**Computed band gap and mean nearest-neighbour distance for crystals that contain palladium**

The table below lists the band gap and mean nearest-neighbour distance of 8 crystals that contain palladium, calculated with rSCAN in VASP.

| crystal | band gap (eV) | mean nearest-neighbour distance (Å) |
|---|---|---|
| InPd (CsCl type) | 0.0 | 2.8332 |
| PdPtTe4 (P-3m1) | 0.0 | 2.7132 |
| PdWGe (P-62m) | 0.0 | 2.4754 |
| PdIrGe (P4/nmm) | 0.0 | 2.4180 |
| Cs2PdC2 (P-3m1) | 1.8 | 2.2369 |
| Rb2PdC2 (P-3m1) | 1.7 | 2.1652 |
| K2PdC2 (P-3m1) | 1.5 | 2.1024 |
| Na2PdC2 (P-3m1) | 1.0 | 1.9448 |

In the series Na2PdC2 1.0 eV, K2PdC2 1.5 eV, Rb2PdC2 1.7 eV, Cs2PdC2 1.8 eV, where one element is replaced by the next one down in the same group, the band gap rises at each step. A larger band gap tends to go with a smaller mean nearest-neighbour distance, although the relation is not strict. The tendency does not hold for Cs2PdC2 and Na2PdC2: Cs2PdC2 has the larger band gap of the two, 1.8 eV against 1.0 eV, but its mean nearest-neighbour distance, 2.2369 Å, is larger than that of Na2PdC2, 1.9448 Å. For the 4 crystals that contain carbon, the mean band gap comes to 1.5 eV, whereas the other crystals average 0.0 eV.